## Table of Poisson's ratio and minimum optical phonon frequency, crystals of four elements

This memo covers 17 crystals of four elements. For each, Poisson's ratio and minimum optical phonon frequency were calculated with PET-OMat-S, using UPET 0.3.1.

```
crystal      structure  Poisson's ratio  min. optical phonon at Γ (cm⁻¹)
TiAl3Co3W        P-4m2             0.36                               91
Ac4MgHgGe2        R-3m             0.36                               37
TiAlCoMo          Pmmm             0.34                              104
AlIn2As2P5         R3m             0.34                               41
TiCoRuW           P4mm             0.33                              122
ScAlCdCu         F-43m             0.32                              116
Hf2TiTaN4         Cmmm             0.31                              −67
TaV4CrO12         Cmmm             0.29                              −25
InBSbN            P3m1             0.29                               68
MgCd2Se2S        P-3m1             0.28                               48
Al2InB5N8        I-4m2             0.27                              102
TiCo6Si2Ge4      P-6m2             0.25                              −80
Zr2Ti5C3N4         R3m             0.24                               88
Mn6PtIrN2       P4/mmm             0.23                               72
ZrTi2WC4          R-3m             0.22                               89
Ta2W2Si7Ge        Imm2             0.20                              127
Zr2TaMoB8         Pmmm             0.19                              124
```

- Ta2W2Si7Ge has the highest minimum optical phonon frequency in the table, at 127 cm⁻¹. TiCo6Si2Ge4 has the lowest, at −80 cm⁻¹.
- There is no clear trend between the Poisson's ratio and the minimum optical phonon frequency here.
- For crystals that contain tungsten (4 of them), the average minimum optical phonon frequency is 107 cm⁻¹. For the others it is 48 cm⁻¹.

Some frequencies in the table may be negative. These stand for imaginary modes, and the structure is then not stable in this form.